# Computed density of states near the Fermi level and volume per atom for crystals that contain indium

We calculated the density of states near the Fermi level and volume per atom of 8 crystals that contain indium with r2SCAN in GPAW 26.7.0. The results are collected in the table.

| crystal | structure | DOS within 0.2 eV of the Fermi level (states/eV per atom) | volume per atom (Å³) |
|---|---|---|---|
| In2Ni3Au | P6/mmm | 0.78 | 16.6 |
| Zr4AlInN2 | P-6m2 | 0.37 | 16.9 |
| InSiB | P6_3/mmc | 0.23 | 17.4 |
| In2Pd | I4/mmm | 0.23 | 19.7 |
| InBSbP | P3m1 | 0.29 | 20.6 |
| InHgPt | P3m1 | 0.36 | 22.2 |
| In3Ag3BiSb | Pm | 0.40 | 24.6 |
| In3Bi | Fm-3m | 0.53 | 28.4 |

For these crystals, the density of states near the Fermi level and the volume per atom appear unrelated.